Minimum direct gaps of crystals that contain sulfur

Here we have 6 crystals that contain sulfur, and the table gives their minimum direct gaps as we calculate them with r2SCAN+rVV10 in VASP 6.6.1. We don't relax the structures in these runs. That step uses r2SCAN, a different method, and happens first. The formula alone fixes the mean atomic mass, so that column needs no calculation.

| crystal | minimum direct gap (eV) | mean atomic mass (u) |
|---|---|---|
| Cu2ZnSnS4 (I-4) | 0.481 | 54.9 |
| Pb2SeS (P4/nmm) | 0.605 | 131.4 |
| ZnIn2S4 (I-4) | 2.051 | 60.5 |
| Li2ZnSnS4 (I-4) | 2.684 | 40.8 |
| ZnGa2S4 (I-4) | 2.904 | 47.6 |
| ZnAl2S4 (I-4) | 3.698 | 35.4 |

The table shows a clear tendency. Crystals whose minimum direct gap is larger mostly have a mean atomic mass that is lower. Compare Pb2SeS with Cu2ZnSnS4. With 0.605 eV against 0.481 eV, Pb2SeS has the larger minimum direct gap, yet its mean atomic mass of 131.4 u comes out higher than the 54.9 u we find for Cu2ZnSnS4. In the series ZnAl2S4 3.698 eV, ZnGa2S4 2.904 eV, ZnIn2S4 2.051 eV, one element moves down its group, and the minimum direct gap drops at every step.